The workflow computed change in volume per atom, density of states near the Fermi level, substitution energy and distance to the site's neighbours for 11 silicon-doped crystals. It used HSE06 as the method and the unnamed code as the program. The results are collected in the following table.

```json
[
  {"crystal": "YC2", "crystal structure": "I4/mmm", "defect": "Si-doped, cell of 24 atoms", "change in volume (%)": 2.479, "DOS within 0.4 eV of the Fermi level (states/eV per atom)": 0.226, "substitution energy (eV)": 1.8, "mean distance to neighbours (Å)": 1.72},
  {"crystal": "Ta2GaC", "crystal structure": "P6_3/mmc", "defect": "Si-doped, cell of 32 atoms", "change in volume (%)": 3.118, "DOS within 0.4 eV of the Fermi level (states/eV per atom)": 0.321, "substitution energy (eV)": 4.2, "mean distance to neighbours (Å)": 2.34},
  {"crystal": "AlCo", "crystal structure": "CsCl type", "defect": "Si-doped, cell of 32 atoms", "change in volume (%)": -0.676, "DOS within 0.4 eV of the Fermi level (states/eV per atom)": 0.336, "substitution energy (eV)": 0.5, "mean distance to neighbours (Å)": 2.38},
  {"crystal": "TaC", "crystal structure": "rock salt", "defect": "Si-doped, cell of 54 atoms", "change in volume (%)": 1.843, "DOS within 0.4 eV of the Fermi level (states/eV per atom)": 0.249, "substitution energy (eV)": 4.0, "mean distance to neighbours (Å)": 2.40},
  {"crystal": "InP", "crystal structure": "rock salt", "defect": "Si-doped, cell of 32 atoms", "change in volume (%)": -1.556, "DOS within 0.4 eV of the Fermi level (states/eV per atom)": 0.373, "substitution energy (eV)": 0.3, "mean distance to neighbours (Å)": 2.47},
  {"crystal": "AlPt", "crystal structure": "P2_13", "defect": "Si-doped, cell of 32 atoms", "change in volume (%)": -0.270, "DOS within 0.4 eV of the Fermi level (states/eV per atom)": 0.080, "substitution energy (eV)": 0.9, "mean distance to neighbours (Å)": 2.56},
  {"crystal": "AlAs", "crystal structure": "NiAs type", "defect": "Si-doped, cell of 36 atoms", "change in volume (%)": -0.234, "DOS within 0.4 eV of the Fermi level (states/eV per atom)": 0.131, "substitution energy (eV)": 1.2, "mean distance to neighbours (Å)": 2.59},
  {"crystal": "Pd", "crystal structure": "fcc", "defect": "Si-doped, cell of 27 atoms", "change in volume (%)": -0.871, "DOS within 0.4 eV of the Fermi level (states/eV per atom)": 1.149, "substitution energy (eV)": -2.7, "mean distance to neighbours (Å)": 2.70},
  {"crystal": "Hf2Ge", "crystal structure": "I4/mcm", "defect": "Si-doped, cell of 24 atoms", "change in volume (%)": -0.415, "DOS within 0.4 eV of the Fermi level (states/eV per atom)": 0.294, "substitution energy (eV)": -0.2, "mean distance to neighbours (Å)": 2.77},
  {"crystal": "Zr5Ge3", "crystal structure": "P6_3/mcm", "defect": "Si-doped, cell of 32 atoms", "change in volume (%)": -0.253, "DOS within 0.4 eV of the Fermi level (states/eV per atom)": 0.384, "substitution energy (eV)": 0.0, "mean distance to neighbours (Å)": 2.93},
  {"crystal": "Nb2GaC", "crystal structure": "P6_3/mmc", "defect": "Si-doped, cell of 32 atoms", "change in volume (%)": -0.596, "DOS within 0.4 eV of the Fermi level (states/eV per atom)": 0.316, "substitution energy (eV)": 0.1, "mean distance to neighbours (Å)": 2.95}
]
```

For Si-doped Nb2GaC, the distance to the site's neighbours is 2.95 Å. No other crystal in the table reaches this value. At the other end, Si-doped YC2 has the smallest distance to the site's neighbours, 1.72 Å. In this table, a larger distance to the site's neighbours tends to go with a lower substitution energy. The tendency has exceptions. The tendency does not hold for every pair. For Si-doped Nb2GaC, the distance to the site's neighbours is larger than for Si-doped Pd (2.95 Å and 2.70 Å), but the substitution energy is higher (0.1 eV and −2.7 eV). The distance to the site's neighbours is almost equal for Si-doped AlCo (2.38 Å) and Si-doped TaC (2.40 Å). The substitution energy, however, is 0.5 eV for the first and 4.0 eV for the second.

All defects are treated as neutral. The defect energies assume that atoms are exchanged with the pure elements.